# Calculated lattice thermal conductivity at 300 K, mean nearest-neighbour distance and density for crystals that contain arsenic

We use UPET to calculate, with PET-OMAD-S, the lattice thermal conductivity at 300 K, mean nearest-neighbour distance and density of 15 crystals that contain arsenic. The table collects the results.

```
crystal      structure  lattice thermal conductivity at 300 K (W/(m K))  mean nearest-neighbour distance (Å)  density (g/cm³)
AlB2AsP2         I-4m2                                           108.17                               2.0783              3.4
Al3BAs4          P-43m                                            59.83                               2.2610              4.0
BeGeAs2          I-42d                                            35.86                               2.2911              4.9
Al6Sb2AsP3        P3m1                                            19.57                               2.4319              3.4
Al2GaAs3          P3m1                                            34.36                               2.4560              4.2
Al2GaAs3         I-4m2                                            32.80                               2.4571              4.2
AlTlAsP            R3m                                            15.57                               2.4888              5.6
AlGa2In2As5        R3m                                            12.86                               2.5011              5.1
AlGaSbAs          P3m1                                            14.72                               2.5082              4.8
GaIn3As4         P-43m                                            13.04                               2.5396              5.5
Al2In2SbAs3       Amm2                                            11.26                               2.5427              4.9
Ga4Sb3As          P3m1                                            14.98                               2.5712              5.5
In2SbAs          I-42d                                             9.61                               2.6909              5.7
BaLiAs           P-6m2                                             2.55                               2.8739              4.6
Ca2AsBr           R-3m                                             1.53                               2.9418              3.6
```

Where the lattice thermal conductivity at 300 K is higher, the mean nearest-neighbour distance tends to be smaller. Ga4Sb3As and AlGa2In2As5 break the tendency. The lattice thermal conductivity at 300 K is higher for Ga4Sb3As (14.98 W/(m K), against 12.86 W/(m K)), while the mean nearest-neighbour distance is larger for Ga4Sb3As (2.5712 Å, against 2.5011 Å).